### Calculated longitudinal speed of sound, Poisson's ratio and volume per atom for crystals that contain arsenic

For 8 crystals that contain arsenic, the longitudinal speed of sound, Poisson's ratio and volume per atom were calculated with SevenNet-l3i5+D3(BJ) in SevenNet 0.13.0. The results are listed in the table below.

| crystal | structure | longitudinal speed of sound (km/s) | Poisson's ratio | volume per atom (Å³) |
|---|---|---|---|---|
| Ca4BiAsO | Cmcm | 4.127 | 0.34 | 24.313 |
| Al4BiAs3 | P3m1 | 4.468 | 0.33 | 24.850 |
| Ca8Bi3AsO2 | Amm2 | 3.739 | 0.35 | 25.188 |
| Mg3As2 | P-3m1 | 5.038 | 0.32 | 20.538 |
| In3As2P | C2 | 4.149 | 0.31 | 27.583 |
| AlGa2As3N6 | Cm | 5.460 | 0.31 | 13.291 |
| Sc2AsPO8 | I-4m2 | 7.998 | 0.30 | 11.197 |
| AlIn4As4P | Cm | 4.237 | 0.31 | 26.695 |

The volume per atom is largest for In3As2P (27.583 Å³) and smallest for Sc2AsPO8 (11.197 Å³). In most of the table, where the volume per atom is larger, the longitudinal speed of sound is lower. In3As2P and Ca8Bi3AsO2 run against this tendency. Although the volume per atom of In3As2P is larger, 27.583 Å³ as against 25.188 Å³, its longitudinal speed of sound (4.149 km/s) is higher than that of Ca8Bi3AsO2 (3.739 km/s).